Crystals of three elements, calculated minimum direct gaps

The table lists minimum direct gaps for 7 crystals of three elements, calculated with PW91 in SIESTA 5.4.2. Geometries come from a prior relaxation with PBE+D3(BJ). The formula alone gives the mean atomic mass. It is not a calculated result.

| crystal | mean atomic mass (u) | minimum direct gap (eV) |
|---|---|---|
| Mo2TeSe3 (P3m1) | 92.74 | 0.841 |
| AlH3O3 (P2_1/c) | 11.14 | 5.627 |
| ScH3O3 (P2_1/c) | 13.71 | 5.034 |
| GaH3O3 (P2_1/c) | 17.25 | 4.035 |
| W2TeSe3 (P3m1) | 122.03 | 0.896 |
| PtSn2S6 (P-3m1) | 69.43 | 1.477 |
| InH3O3 (P2_1/c) | 23.69 | 3.046 |

Where the minimum direct gap is larger, the mean atomic mass is mostly lower. W2TeSe3 is an exception: its minimum direct gap is larger than that of Mo2TeSe3 (0.896 eV against 0.841 eV), yet its mean atomic mass is higher (122.03 u against 92.74 u). Averaged over the 4 crystals that contain oxygen, the minimum direct gap is 4.436 eV. Over the others it is 1.071 eV.